Below are mean nearest-neighbour distance, band gap and formation energy of 11 crystals that contain scandium. None of the values is measured. They were computed in VASP 6.6.1 with r2SCAN+rVV10.

| crystal | structure | mean nearest-neighbour distance (Å) | band gap (eV) | formation energy (eV/atom) |
|---|---|---|---|---|
| Th3Sc | Cu3Au type | 3.5029 | 0.00 | 0.043 |
| ScPbPI2 | P-6m2 | 2.9478 | 1.03 | −0.714 |
| ScGeSbTe4 | R3m | 2.8999 | 0.00 | −0.550 |
| Sc3Ge2BiTe8 | Pm | 2.8775 | 0.00 | −0.787 |
| Sc2GeTe4 | R3m | 2.8472 | 0.00 | −0.990 |
| ScPbPBr2 | P-6m2 | 2.8307 | 1.31 | −0.844 |
| ScSbTe2S | R3m | 2.8299 | 0.44 | −0.927 |
| ScPbPCl2 | P-6m2 | 2.7523 | 1.14 | −0.900 |
| Sc2Ge2O5 | P-3m1 | 2.1948 | 1.09 | −2.312 |
| Sc5BN6 | R32 | 1.8656 | 2.00 | −1.767 |
| ScB2N3 | Fmm2 | 1.5451 | 1.11 | −1.266 |

The trend is positive. A larger mean nearest-neighbour distance usually comes with a higher formation energy. The trend fails for Sc2GeTe4 and ScPbPCl2. By mean nearest-neighbour distance, Sc2GeTe4 is ahead: 2.8472 Å against 2.7523 Å. By formation energy, the result is lower for Sc2GeTe4: −0.990 eV/atom against −0.900 eV/atom.

Sc2Ge2O5 and ScB2N3 form another exception. Sc2Ge2O5 has the larger mean nearest-neighbour distance, at 2.1948 Å against 1.5451 Å. Yet its formation energy is lower, at −2.312 eV/atom against −1.266 eV/atom. At the top of the formation energy range is Th3Sc, with 0.043 eV/atom. At the bottom is Sc2Ge2O5, with −2.312 eV/atom. Along ScPbPCl2 −0.900 eV/atom, ScPbPBr2 −0.844 eV/atom, ScPbPI2 −0.714 eV/atom, one element moves down a group. The formation energy goes up without a break.